Calculated values of density, elastic constant C12 and elastic constant C13 for 19 crystals of space group P-6m2 follow. All runs used PET-OMat-S in UPET 0.3.1.

| crystal | density (g/cm³) | C12 (GPa) | C13 (GPa) |
|---|---|---|---|
| Rb3BrCl2 | 2.9 | 10.03 | 7.24 |
| Mg4As2Te | 2.9 | 39.12 | 15.37 |
| La2CdP2Te | 4.6 | 32.70 | 32.84 |
| ZrMn6Al3As3 | 6.5 | 94.69 | 49.07 |
| Sr2Cd5Pt5 | 10.9 | 52.64 | 60.55 |
| ZrHfFe4 | 9.6 | 57.39 | 64.09 |
| Co2PI | 7.2 | 58.84 | 74.20 |
| FeNi2 | 8.7 | 129.49 | 82.19 |
| AlAgAu4 | 14.5 | 136.45 | 83.18 |
| AlInCu2Pt2 | 12.2 | 159.91 | 85.22 |
| TaCrN2 | 11.2 | 161.80 | 90.40 |
| Co3Cu | 9.0 | 138.76 | 91.90 |
| HfTaC2 | 11.5 | 232.56 | 102.24 |
| Ni6AuHg | 12.1 | 146.38 | 125.62 |
| ZrNb4C2N3 | 7.5 | 163.58 | 126.57 |
| TiWCS | 9.0 | 106.16 | 132.69 |
| Ta2NbCN2 | 12.2 | 166.11 | 163.05 |
| Ta2WN3 | 15.1 | 202.95 | 188.79 |
| WMoN2 | 12.6 | 206.20 | 262.95 |

As a rule, a higher elastic constant C12 goes with a higher density in this table. One exception: HfTaC2 has a higher elastic constant C12 than AlAgAu4 (232.56 GPa against 136.45 GPa), while its density is lower (11.5 g/cm³ against 14.5 g/cm³).